This entry gives density and mean nearest-neighbour distance for 9 crystals of space group Pmm2. The values come from PET-OMAD-S calculations in UPET 0.3.1. The mean atomic mass is given for reference. It follows directly from the formula.

| crystal | density (g/cm³) | mean nearest-neighbour distance (Å) | mean atomic mass (u) |
|---|---|---|---|
| CrWN2 | 12.1 | 2.0869 | 66 |
| Ta3CN2 | 14.1 | 2.0911 | 97 |
| TiMoSnC | 6.5 | 2.1858 | 69 |
| Ti3TaSi8 | 5.4 | 2.4934 | 46 |
| Al3BSb4 | 4.6 | 2.5365 | 72 |
| AlGaBiAs | 5.8 | 2.5545 | 95 |
| Ag3Sb | 9.8 | 2.8989 | 111 |
| Lu2Al3In3 | 7.8 | 2.9660 | 97 |
| YHf2Nb | 10.0 | 3.0240 | 135 |

The mean atomic mass follows the mean nearest-neighbour distance in most cases. A larger mean nearest-neighbour distance tends to mean a higher mean atomic mass. Compare Al3BSb4 with Ta3CN2. Al3BSb4 has the larger mean nearest-neighbour distance (2.5365 Å against 2.0911 Å), but its mean atomic mass is lower (72 u against 97 u). Mean nearest-neighbour distance ranges from 2.0869 Å for CrWN2 to 3.0240 Å for YHf2Nb.